Using UPET, the elastic constant C13, shear modulus, elastic constant C11 and density were calculated at the PET-OMat-S level for 8 crystals that contain tin, and the values are summarised in the following table.

| crystal | structure | C13 (GPa) | shear modulus (GPa) | C11 (GPa) | density (g/cm³) |
|---|---|---|---|---|---|
| Si2SnPb5 | P3m1 | 26.4 | 10 | 43.8 | 6.979 |
| Si5Sn3 | R3m | 26.8 | 38 | 113.7 | 3.978 |
| Hg2SnTe2Se | P-3m1 | 35.9 | 11 | 59.6 | 8.236 |
| ZnSnAs2 | I-42d | 39.1 | 28 | 73.2 | 5.263 |
| PbSnS2 | R-3m | 44.3 | 27 | 87.8 | 6.227 |
| Fe6Si3GeSn2 | P-6m2 | 48.8 | 26 | 204.3 | 6.982 |
| Si4GeSn3C8 | R3m | 58.2 | 123 | 342.1 | 5.144 |
| CoCu4AgSn2 | R3m | 76.3 | 16 | 164.0 | 9.107 |

CoCu4AgSn2 shows the highest density (9.107 g/cm³) and Si5Sn3 the lowest (3.978 g/cm³). In general, the shear modulus tends to be lower where the density is higher. This tendency is not without exceptions. CoCu4AgSn2 has a higher density than Si2SnPb5 (9.107 g/cm³ against 6.979 g/cm³), yet its shear modulus is higher (16 GPa against 10 GPa). Crystals that contain silicon, of which there are 4, show a mean density of 5.771 g/cm³, against 7.208 g/cm³ for the rest of the table.